Calculations with rSCAN in GPAW 26.7.0 supplied the densities of states near the Fermi level for the 8 crystals that contain gold listed here. The atomic positions and cell shapes come from a prior relaxation at the r2SCAN level. The mean atomic mass in the table is not a result of the calculations. It follows directly from the chemical formula.

```
crystal,structure,mean atomic mass (u),DOS within 0.2 eV of the Fermi level (states/eV per atom)
Al3AuRu2,P4/mmm,80.0,0.21
Ni3AuSn2,P6/mmm,101.7,0.55
CoAuSn2,P-3m1,123.3,0.52
CuAu2Sn,P-6m2,144.0,0.33
NbAu,P4/nmm,144.9,0.62
InAu2Pd,P3m1,153.8,0.35
NbAu2,P6/mmm,162.3,0.31
InAu3,Cu3Au type,176.4,0.29
```

Of all the entries, NbAu shows the highest density of states near the Fermi level and Al3AuRu2 the lowest: 0.62 states/eV per atom against 0.21 states/eV per atom. The mean atomic mass does not appear to follow the density of states near the Fermi level in any recognisable way here.